**Computed minimum direct gaps for a set of crystals of four elements**

Using the unnamed code at the HSE03 level, we have calculated the minimum direct gaps of 14 crystals of four elements. The results are collected in the table below. Prior to these calculations, all structures were relaxed using r2SCAN. The column for mean atomic mass is taken from the formula and is not a result of the calculations.

```
crystal     structure  minimum direct gap (eV)  mean atomic mass (u)
Sc4InBN6         P3m1                      1.5                    32
SrCaTi2O6        Cmmm                      3.4                    32
BaGe2PbO6      P4/mmm                      1.6                    59
SrCd2AsP         P4mm                      1.3                    84
BaTiAl2O6         R32                      2.7                    34
BaCaTi2O6       Fm-3m                      3.1                    37
Sr2ZrHfO6      P4/mmm                      5.1                    54
Si3GeSn2N8         Pm                      3.2                    36
BaZrAl2O6         R32                      4.3                    38
BaHf2PbO6      P4/mmm                      4.6                    80
BaTi2PbO6      P4/mmm                      3.0                    54
MgHfIn2O6       P-3m1                      2.7                    53
InB3Sb2P2         R3m                      0.6                    57
Ba3Ti2SnO9       Cmmm                      3.6                    51
```

The data provide no clear evidence of a correlation between the mean atomic mass and the minimum direct gap. Of the crystals considered, Sr2ZrHfO6 has the largest minimum direct gap, at 5.1 eV, whereas InB3Sb2P2 has the smallest, at 0.6 eV. Sr2ZrHfO6 and MgHfIn2O6 have nearly the same mean atomic mass (54 u and 53 u) but clearly different values of the minimum direct gap (5.1 eV and 2.7 eV).